# Comparing surface energy and mean nearest-neighbour distance in films that contain zinc

Let me start with what is in the table: 21 films that contain zinc and their surface energy and mean nearest-neighbour distance, each value from a UPET calculation with PET-OMat-S+D3(BJ).

```
crystal             crystal structure    film  surface energy (J/m²)  mean nearest-neighbour distance (Å)
Zn2HgTe3(11-20)                  P3m1   8.8 Å                   0.35                                2.644
SrZnO2(001)                      Pnma  16.9 Å                   1.25                                2.094
ZnSe(110)                 zinc blende   8.0 Å                   0.54                                2.414
Zn3CdS4(11-20)                   P3m1   7.8 Å                   0.57                                2.313
HgZnTe2(11-20)                    R3m   8.9 Å                   0.31                                2.664
Zn3CdSe2S2(11-20)                P3m1   6.0 Å                   0.50                                2.372
MgZnCd3Te5(11-20)                 R3m   9.0 Å                   0.38                                2.730
Zn2Hg3Te4Se(010)                   Cm   4.5 Å                   0.28                                2.595
Zn2TeSe(11-20)                    R3m   8.3 Å                   0.44                                2.469
La2ZnP2Te(11-20)                P-6m2   6.9 Å                   0.78                                2.590
ZnO(110)                  zinc blende   9.8 Å                   1.22                                1.944
ZnTe(10-10)                    P6_3mc   7.4 Å                   0.50                                2.567
ZnHg4Te5(11-20)                   R3m   6.8 Å                   0.30                                2.749
Zn5Te3S2(11-20)                   R3m   8.2 Å                   0.39                                2.422
ZnGeO3(11-20)                     R3c   5.1 Å                   1.22                                1.884
MgZn2Cd2Te5(11-20)                R3m   6.7 Å                   0.41                                2.685
MgZnO2(11-20)                     R3m   6.5 Å                   1.44                                1.917
Ba3Zn2As4(010)                   C2/m   9.0 Å                   0.78                                2.702
ZnSb(010)                        Pbca   3.8 Å                   0.53                                2.579
ZnSiAs2(110)                    I-42d   7.9 Å                   0.88                                2.364
Mg2Zn4Te3S3(010)                   Cm  12.4 Å                   0.31                                2.404
```

Of all the crystals here, ZnHg4Te5(11-20) gives the largest mean nearest-neighbour distance, 2.749 Å, and ZnGeO3(11-20) the smallest mean nearest-neighbour distance, 1.884 Å. Most of the time, the crystal with the higher surface energy is the one with the smaller mean nearest-neighbour distance. Not every pair fits. With 0.78 J/m², Ba3Zn2As4(010) has a higher surface energy than Mg2Zn4Te3S3(010) (0.31 J/m²), and still its mean nearest-neighbour distance of 2.702 Å is larger than that of Mg2Zn4Te3S3(010), 2.404 Å.